### Calculated values: outward shift of the neighbours and maximum shift of a host atom of point defects in crystals that contain gallium

The table lists outward shift of the neighbours and maximum shift of a host atom for 6 point defects in crystals that contain gallium. All values were calculated with PBEsol in VASP.

| crystal | crystal structure | defect | mean outward shift of neighbours (Å) | max. shift of a host atom (Å) |
|---|---|---|---|---|
| GaIn3P4 | R3m | In-on-P antisite (site 2 of 4), cell of 32 atoms | 0.170 | 0.20 |
| AlGa3P4 | P-43m | Al-on-P antisite, cell of 32 atoms | 0.113 | 0.16 |
| Ga2AsP | P3m1 | Ga-on-P antisite (site 2 of 3), cell of 36 atoms | 0.045 | 0.06 |
| GaP | zinc blende | P-on-Ga antisite, cell of 32 atoms | 0.045 | 0.04 |
| GaIn3As3P | Pmm2 | As-on-In antisite (site 1 of 3), cell of 32 atoms | −0.012 | 0.02 |
| ZnAl2Ga2Pt | R3m | Pt-on-Zn antisite, cell of 24 atoms | −0.033 | 0.06 |

The outward shift of the neighbours and the maximum shift of a host atom tend to go together. A larger outward shift of the neighbours usually comes with a larger maximum shift of a host atom. One exception is the P-on-Ga antisite in GaP against the Pt-on-Zn antisite in ZnAl2Ga2Pt. The P-on-Ga antisite in GaP has the larger outward shift of the neighbours (0.045 Å against −0.033 Å), but its maximum shift of a host atom is smaller: 0.04 Å against 0.06 Å.